# Comparing band gap and mean nearest-neighbour distance in single layers

What the table holds is the band gap and mean nearest-neighbour distance of 8 single layers, and every value comes from an r2SCAN calculation run in VASP.

\begin{tabular}{lrr}
\hline
crystal & band gap (eV) & mean nearest-neighbour distance (Å) \\
\hline
Sb2AsPS8 & 1.236 & 2.16 \\
Hf2BrN2Cl & 2.505 & 2.34 \\
Sn2AsPCl2 & 1.941 & 2.40 \\
GaInS2 & 2.353 & 2.44 \\
Zr2HfS6 & 1.600 & 2.55 \\
ZrSnTeS3 & 0.000 & 2.59 \\
Ta3Te4S2 & 0.000 & 2.60 \\
TaSn3Se8 & 0.000 & 2.65 \\
\hline
\end{tabular}

Broadly, crystals with a larger mean nearest-neighbour distance have a smaller band gap, though not every pair follows this. Not every pair fits. With 2.44 Å, GaInS2 has a larger mean nearest-neighbour distance than Sb2AsPS8 (2.16 Å), and still its band gap of 2.353 eV is larger than that of Sb2AsPS8, 1.236 eV.